For 16 crystals that contain cadmium, formation energy, Young's modulus and volume per atom were calculated with PET-OMat-S, using UPET. The results are tabulated below. Mean atomic mass is not a calculated result. It follows from the formula.

```
crystal,structure,formation energy (eV/atom),mean atomic mass (u),Young's modulus (GPa),volume per atom (Å³)
Cd4Pt3,C2/m,-0.21,147.8,55.7,20.983
CdSnPbSe3,Cm,-0.48,112.5,44.4,27.346
Zn3Cd3Te5Se,Cm,-0.47,104.2,44.1,31.834
Mn3Cd2Te5,R3m,-0.24,102.8,31.5,33.822
Na2Cd3Te4,P-43m,-0.58,99.3,16.9,35.607
Cd4TeSe2S,Pmm2,-0.58,95.9,41.2,30.366
Cd4Cu7Ag,Amm2,0.03,83.5,61.2,15.444
ZnBe2CdTe3Se,Cm,-0.47,82.2,70.0,25.823
ZnCd4TeS4,I-4m2,-0.61,77.1,48.2,26.666
MgZn3CdSe5,R3m,-0.78,72.8,55.6,25.508
Ca3CdI2N2,Cmm2,-0.84,64.3,19.6,29.356
MgZn2CdSe2S2,Cm,-0.86,61.2,58.0,24.125
Cd2Co3Ni3N2,P4mm,-0.04,60.6,197.6,11.460
Mg3CdI2N2,Cmm2,-0.53,58.4,50.4,22.957
MgZn4CdSe2S4,C222,-0.84,57.0,67.3,22.752
ZnCdP4,F222,-0.14,50.3,73.0,21.028
```

Crystals with a larger volume per atom mostly have a lower Young's modulus. ZnBe2CdTe3Se and Cd4Pt3 go against this tendency. ZnBe2CdTe3Se has the larger volume per atom (25.823 Å³ against 20.983 Å³), yet its Young's modulus is higher: 70.0 GPa against 55.7 GPa. A further case runs against the trend. Ca3CdI2N2 has a volume per atom of 29.356 Å³ and a Young's modulus of 19.6 GPa, while Zn3Cd3Te5Se has 31.834 Å³ and 44.1 GPa, so Zn3Cd3Te5Se has the larger volume per atom of the two, yet its Young's modulus is higher. Young's modulus is highest for Cd2Co3Ni3N2, at 197.6 GPa, and lowest for Na2Cd3Te4, at 16.9 GPa. For the 3 crystals that contain nitrogen, the mean Young's modulus comes to 89.2 GPa. The other crystals give 51.3 GPa.